For 15 crystals of space group Immm, the mean nearest-neighbour distance and density were calculated in SIESTA with LDA. The results are tabulated here. Mean atomic mass: from the formula, not computed.

| crystal | mean atomic mass (u) | mean nearest-neighbour distance (Å) | density (g/cm³) |
|---|---|---|---|
| BiSbSe3 | 114 | 2.9041 | 7.167 |
| In2Pd | 112 | 2.8328 | 9.892 |
| TaNb2CN2 | 68 | 2.1698 | 10.663 |
| Zn2BeSe3 | 63 | 2.5275 | 6.122 |
| Co2IrSi6 | 53 | 2.3092 | 6.699 |
| NiRu2Si6 | 48 | 2.3204 | 5.705 |
| RhP4 | 45 | 2.3540 | 5.157 |
| Ni3Ru2Si10 | 44 | 2.3293 | 5.397 |
| Al2Cu | 39 | 2.6470 | 4.707 |
| Co2NiSi6 | 38 | 2.2844 | 5.145 |
| Sc3RuC4 | 35 | 1.8676 | 5.361 |
| Sc2GaN3 | 34 | 2.1579 | 5.343 |
| Ca2CuO3 | 32 | 2.0182 | 4.478 |
| KC | 26 | 2.0929 | 1.762 |
| ScAl2N3 | 23 | 2.0317 | 4.260 |

Where the mean nearest-neighbour distance is larger, the mean atomic mass is usually higher too. Al2Cu runs against this: its mean nearest-neighbour distance is larger than that of TaNb2CN2 (2.6470 Å against 2.1698 Å), yet its mean atomic mass is lower (39 u against 68 u). KC compared with Sc3RuC4 is an exception too. Although the mean nearest-neighbour distance of KC is larger (2.0929 Å against 1.8676 Å), its mean atomic mass is lower: 26 u against 35 u. The largest mean nearest-neighbour distance belongs to BiSbSe3, at 2.9041 Å. The smallest mean nearest-neighbour distance belongs to Sc3RuC4, at 1.8676 Å.